Calculated values of the Fermi velocity and lattice parameter a for 9 crystals of space group Fm-3m are collected in the table. The calculations used PBEsol in CP2K. Unlike the other columns, the mean atomic mass is not calculated but taken from the formula.

<table>
<tr><th>crystal</th><th>mean Fermi velocity (×10⁵ m/s)</th><th>mean atomic mass (u)</th><th>a (Å)</th></tr>
<tr><td>VW3</td><td>7.385</td><td>151</td><td>6.214</td></tr>
<tr><td>TiW3</td><td>5.969</td><td>150</td><td>6.285</td></tr>
<tr><td>TaMo3</td><td>6.994</td><td>117</td><td>6.344</td></tr>
<tr><td>NbMo3</td><td>6.952</td><td>95</td><td>6.349</td></tr>
<tr><td>TiMo3</td><td>5.830</td><td>84</td><td>6.264</td></tr>
<tr><td>Ru3Si</td><td>2.437</td><td>83</td><td>5.973</td></tr>
<tr><td>Mo3Si</td><td>4.919</td><td>79</td><td>6.162</td></tr>
<tr><td>V3Mo</td><td>4.281</td><td>62</td><td>6.002</td></tr>
<tr><td>Ca3Ga</td><td>4.140</td><td>47</td><td>7.821</td></tr>
</table>

On the whole, the mean atomic mass is higher where the Fermi velocity is higher. V3Mo goes against this tendency. Its Fermi velocity is higher than that of Ru3Si (4.281 ×10⁵ m/s against 2.437 ×10⁵ m/s), yet its mean atomic mass, 62 u, is lower than the 83 u of Ru3Si.